### Bulk modulus, density and minimum optical phonon frequency computed for a set of crystals that contain cobalt

The values of bulk modulus, density and minimum optical phonon frequency shown here for 9 crystals that contain cobalt were obtained from calculations with PET-OMat-S, run in UPET 0.3.1. The mean atomic mass is not a result of the calculations, but follows directly from the chemical formula.

```
crystal,mean atomic mass (u),bulk modulus (GPa),density (g/cm³),min. optical phonon at Γ (cm⁻¹)
MgCoO2 (Pmn2_1),28.8,124,3.902,108.07
NbCoSi2 (P4/mmm),52.0,175,6.455,-109.57
MnAl5Co2CuPt (Pm),56.6,135,7.329,87.87
CoNi3Si2 (P-3m1),48.5,212,7.438,137.96
TiCo3 (Cu3Au type),56.2,177,8.174,190.52
Fe2Co3Ni2 (I4mm),58.0,170,8.690,79.11
CoPtSi2 (Pmn2_1),77.5,182,9.464,83.29
Co6PdRu (Pmm2),70.1,185,9.750,101.22
Co2NiRu (P3m1),69.4,205,9.812,113.13
```

Among these crystals, CoNi3Si2 has the highest bulk modulus, 212 GPa, and MgCoO2 has the lowest, 124 GPa. In most pairs of crystals, the one with the higher bulk modulus also has the higher density. The comparison of CoNi3Si2 with CoPtSi2 runs against the tendency: the bulk modulus of CoNi3Si2 is higher (212 GPa against 182 GPa), whereas its density is lower (7.438 g/cm³ against 9.464 g/cm³). Imaginary phonon frequencies are written as negative numbers in the following table, and any structure with such a frequency is not stable in the form considered.